### Band gap, density, lattice parameter c and mean nearest-neighbour distance in crystals of space group R-3m that contain lithium, calculated values

Values of band gap, density, lattice parameter c and mean nearest-neighbour distance for 7 crystals of space group R-3m that contain lithium. They were calculated in VASP with HSE06.

```
crystal  band gap (eV)  density (g/cm³)    c (Å)  mean nearest-neighbour distance (Å)
Li4IN              2.7             3.03  21.7060                                2.151
LiN3               5.1             1.82  14.2801                                1.441
Li                 0.0             0.56  22.2890                                3.052
LiInS2             2.7             4.14  18.4831                                2.637
LiInSe2            1.7             5.41  19.4355                                2.767
Li4BrN             2.8             2.50  20.5130                                2.098
Li4NF              1.9             1.71  17.4112                                1.987
```

The largest lattice parameter c is that of Li, at 22.2890 Å. The smallest lattice parameter c is that of LiN3, at 14.2801 Å. Mean nearest-neighbour distance and lattice parameter c tend to rise together. Where the mean nearest-neighbour distance is larger, the lattice parameter c is mostly larger. LiInS2 goes against this: its mean nearest-neighbour distance is larger than that of Li4BrN (2.637 Å against 2.098 Å), yet its lattice parameter c is smaller (18.4831 Å against 20.5130 Å). A further case runs against the trend. LiInSe2 has a larger mean nearest-neighbour distance than Li4IN (2.767 Å and 2.151 Å). Even so, the lattice parameter c of LiInSe2 is smaller than that of Li4IN (19.4355 Å and 21.7060 Å).